## Calculated mean nearest-neighbour distance and surface energy of films with (11-20) faces that contain silicon

The following table gives calculated values for 11 films with (11-20) faces that contain silicon. The mean nearest-neighbour distance and surface energy were computed with PET-OMat-S, and all runs were performed with UPET.

```
crystal             crystal structure   film  mean nearest-neighbour distance (Å)  surface energy (J/m²)
HfSiC2(11-20)                  P6_3mc  8.4 Å                                1.921                  1.347
Si3GeSn2C4(11-20)                P3m1  5.2 Å                                1.959                  1.185
ZnSiCS(11-20)                     R3m  6.6 Å                                1.960                  0.756
TaSi2SnC2(11-20)                 P3m1  4.7 Å                                1.998                  1.684
SiGePbC(11-20)                    R3m  5.8 Å                                2.083                  0.903
Si4GeC(11-20)                    P3m1  5.4 Å                                2.126                  0.739
CoNiMoSi3(11-20)                  R3m  7.5 Å                                2.313                  1.792
CoCuSi4(11-20)                   R-3m  7.7 Å                                2.323                  1.113
NiPd2IrSi2(11-20)                P3m1  7.9 Å                                2.365                  1.608
Ti3Pt3SiGe2(11-20)               P3m1  6.3 Å                                2.509                  1.857
CaMgSi2Ge2(11-20)                 R3m  5.8 Å                                2.573                  0.709
```

For these crystals, surface energy and mean nearest-neighbour distance appear to vary independently of each other. Of the crystals in the table, CaMgSi2Ge2(11-20) has the largest mean nearest-neighbour distance, at 2.573 Å, and HfSiC2(11-20) the smallest, at 1.921 Å.